Calculated band gaps for crystals that contain chlorine

The table below covers 9 crystals that contain chlorine. The band gaps in it were calculated with AM05, using VASP 6.6.1. The structures weren't relaxed again. They had been relaxed with PBEsol before. The mean atomic mass isn't something we calculated. It follows directly from the formula.

```
crystal      structure  band gap (eV)  mean atomic mass (u)
Cs2SnCl6         Fm-3m            2.7                  66.4
ZnCdAsCl           R3m            0.0                  72.0
CaCl2             Pnnm            5.5                  37.0
Cs2Ba2BrCl5       Cmmm            4.7                  79.8
Na2HgCl3         P-3m1            0.0                  58.8
CaClF           P4/nmm            5.6                  31.5
Cs4TiSnCl12     P4/mmm            2.3                  62.4
Cs2Ca2BrCl5       Cmmm            5.2                  60.3
Li2Cl3            R-3c            0.0                  24.0
```

Take the 3 crystals that contain calcium. Their mean band gap is 5.4 eV. For the remaining crystals it's 1.6 eV. Band gap and mean atomic mass don't seem to be connected in any clear way for these crystals.